Table of Poisson's ratio and band gap for crystals of space group P-6m2 that contain sulfur

The table lists the calculated Poisson's ratio and band gap of 7 crystals of space group P-6m2 that contain sulfur, obtained with PBEsol in the unnamed code.

| crystal | Poisson's ratio | band gap (eV) |
|---|---|---|
| La2HS2F | 0.261 | 1.79 |
| La2HSeSF | 0.257 | 1.70 |
| AlGaIn2S6 | 0.339 | 0.34 |
| Nb4SeS3 | 0.270 | 0.00 |
| Ni2SeS | 0.454 | 0.00 |
| Nb4Se3S | 0.264 | 0.00 |
| Co2SeS | 0.405 | 0.00 |

The Poisson's ratio broadly runs against the band gap: crystals whose band gap is larger mostly have a lower Poisson's ratio. Although the band gap of AlGaIn2S6 is larger than that of Nb4Se3S (0.34 eV against 0.00 eV), its Poisson's ratio is higher (0.339 against 0.264). PBEsol usually gives band gaps smaller than those measured. Such calculations leave open whether every one of these crystals can be made, and some are known only on paper.